For this screening we calculated the Fermi velocities of 9 crystals with the rock-salt structure using PBEsol+SOC as implemented in FLEUR MaX-R8.1, and the results are collected in the table. We took structures that had already been relaxed with PBEsol. The mean atomic mass listed for each crystal is fixed by its formula and is not an outcome of the calculations.

```
crystal  mean atomic mass (u)  mean Fermi velocity (×10⁵ m/s)
SnAs                       97                           14.64
SnP                        75                           13.94
SnSb                      120                           12.96
HfN                        96                           10.86
ZrN                        53                           10.25
TaN                        97                            9.41
NbN                        53                            8.92
TiN                        31                            7.33
CdTe                      120                            5.47
```

SnAs stands out with the highest Fermi velocity in the table (14.64 ×10⁵ m/s), and CdTe has the lowest Fermi velocity (5.47 ×10⁵ m/s). In this table, the Fermi velocity and the mean atomic mass show no clear relation to each other.